This data set lists the elastic constant C33 and elastic constant C12 of 13 crystals of four elements, all calculated with SevenNet-l3i5 in SevenNet 0.13.0.

| crystal | C33 (GPa) | C12 (GPa) |
|---|---|---|
| TmAg2B2C (I4/mmm) | 294.7 | 123.4 |
| RbLaZr2S6 (P4/mmm) | 156.1 | 34.4 |
| KLaZr2O6 (P4/mmm) | 315.6 | 68.6 |
| BaTiAl2O6 (P4/mmm) | 349.4 | 177.3 |
| Mg2AlGa3O8 (R-3m) | 304.9 | 118.4 |
| Cr6CoRuN2 (P4/mmm) | 511.8 | 179.8 |
| TaMoSiC (R3m) | 360.7 | 106.0 |
| NiCu2PdSn4 (P-3m1) | 125.0 | 91.0 |
| Nb3Co3Si2Ge (P-6) | 290.4 | 147.2 |
| Ta2WMoP4 (P3m1) | 464.1 | 144.0 |
| Ni3Cu3Se5S (P3m1) | 120.8 | 83.3 |
| SrMg2CO (P3m1) | 100.3 | 47.2 |
| CaSn2PbO6 (P4/mmm) | 274.7 | 83.5 |

The elastic constant C12 ranges from 34.4 GPa for RbLaZr2S6 up to 179.8 GPa for Cr6CoRuN2. The elastic constants C33 and elastic constants C12 in the table broadly rise together, so that a crystal with a higher elastic constant C33 usually also has a higher elastic constant C12. One departure from this trend is TaMoSiC: its elastic constant C33 of 360.7 GPa is higher than that of Nb3Co3Si2Ge (290.4 GPa), yet its elastic constant C12, 106.0 GPa, is lower than the 147.2 GPa of Nb3Co3Si2Ge. In addition, the data set shows KLaZr2O6 with a higher elastic constant C33 than NiCu2PdSn4 (315.6 GPa and 125.0 GPa, respectively), and KLaZr2O6 still ends up with a lower elastic constant C12, 68.6 GPa as opposed to 91.0 GPa.